**Table of Debye temperature and bulk modulus for crystals that contain phosphorus**

This table holds calculated Debye temperature and bulk modulus for 8 crystals that contain phosphorus, obtained with PET-MAD-S 1.6 in UPET.

| crystal | structure | elastic Debye temperature (K) | bulk modulus (GPa) |
|---|---|---|---|
| NbP | NiAs type | 547.0 | 171 |
| Na2SbPN4 | I-4 | 506.8 | 90 |
| Ta2Nb2As3P | P1 | 400.5 | 163 |
| InBAsP | P3m1 | 382.9 | 83 |
| CuSiP2 | I-42d | 346.8 | 93 |
| Sc2In2P3F3 | C2 | 274.6 | 52 |
| In4Sb3P | P-43m | 205.9 | 47 |
| Ag6AsPSe8 | Pm | 167.4 | 40 |

A higher Debye temperature tended to go with a higher bulk modulus. One exception was Na2SbPN4: its Debye temperature was higher than that of Ta2Nb2As3P (506.8 K against 400.5 K), yet its bulk modulus was lower (90 GPa against 163 GPa).

The lowest bulk modulus in the table belonged to Ag6AsPSe8 (40 GPa), the highest to NbP (171 GPa). For the crystals that contain indium, 3 in all, the mean bulk modulus came to 61 GPa. The others averaged 111 GPa. The calculations gave no answer on whether each of these crystals can be made. Some have been described only on paper.